The table below lists the density, density of states near the Fermi level and mean nearest-neighbour distance I have calculated so far for 9 crystals of space group I4/mmm, using HSE06 in the unnamed code.

\begin{tabular}{lrrr}
\hline
crystal & density (g/cm³) & DOS within 0.2 eV of the Fermi level (states/eV per atom) & mean nearest-neighbour distance (Å) \\
\hline
MoSi2 & 6.362 & 0.1 & 2.5690 \\
AlAg2 & 8.088 & 0.2 & 2.7481 \\
InAg3 & 9.740 & 0.3 & 2.9731 \\
TiCo2Si2 & 5.961 & 0.3 & 2.3046 \\
VMo2 & 9.259 & 0.4 & 2.6545 \\
HfMo3N4 & 10.537 & 0.5 & 2.1460 \\
AlRu7 & 11.350 & 0.7 & 2.5781 \\
AgPd3 & 11.385 & 0.7 & 2.7573 \\
Rh & 12.352 & 0.8 & 2.6301 \\
\hline
\end{tabular}

I find the highest density for Rh, at 12.352 g/cm³, and the lowest density for TiCo2Si2, at 5.961 g/cm³. As far as I can see, the density of states near the Fermi level tends to follow the density: where the density is higher, the density of states near the Fermi level is usually higher too. The trend does not hold for AlAg2 and TiCo2Si2. Although the density of AlAg2 is higher (8.088 g/cm³ compared with 5.961 g/cm³), its density of states near the Fermi level of 0.2 states/eV per atom is lower than the 0.3 states/eV per atom of TiCo2Si2.